Results for crystals of three elements: band gap and effective electron mass

For 20 crystals of three elements, the band gap and effective electron mass were calculated with VASP at the r2SCAN level. The results are given in the table. The crystal structures had been relaxed beforehand with LDA. The mean atomic mass was determined from the formula of each crystal, not from the calculations.

```
crystal   structure  band gap (eV)  mean atomic mass (u)  electron mass (mₑ)
Mg2TiO4      P4_122           4.07                    23                3.40
Li4WO4       I4/mmm           0.94                    31                1.53
SiTe2O6      P2_1/c           3.97                    42                0.91
Nb3Al3N8        P-6           0.79                    34                0.84
SnC2O6         C222           2.43                    27                0.66
Zr3HfO8        C222           4.65                    48                0.63
HfGeO4           Pc           4.61                    53                0.62
NbIrS        Pmn2_1           0.55                   106                0.60
ZrGeO4        I-4m2           3.90                    38                0.60
MgZnF4         Cmmm           5.83                    28                0.51
GeSeS            P1           1.77                    61                0.46
K2SnCl6       Fm-3m           2.81                    46                0.41
ScGaO3     P6_3/mmc           3.70                    33                0.40
AlInO3          R3c           3.28                    38                0.32
BiSeBr         Pnma           1.83                   123                0.30
HfGe5N8         I-4           2.16                    47                0.25
MgZnSe2         R3m           2.41                    62                0.16
GaIn2P3          Cm           1.33                    65                0.11
In4As3P          Pc           0.54                    89                0.04
GaIn2Sb3       Imm2           0.30                   111                0.02
```

Among the crystals listed, the effective electron mass is largest for Mg2TiO4, at 3.40 mₑ, and smallest for GaIn2Sb3, at 0.02 mₑ. The mean atomic mass and the effective electron mass are found to change in opposite directions in most cases. Not every pair fits. For Zr3HfO8 the mean atomic mass is 48 u and the effective electron mass is 0.63 mₑ. For ScGaO3 they are 33 u and 0.40 mₑ. The effective electron mass of Zr3HfO8 is larger, although its mean atomic mass is higher. Averaged over the 3 crystals that contain magnesium, the effective electron mass is 1.36 mₑ. For the remaining crystals, the average is 0.51 mₑ.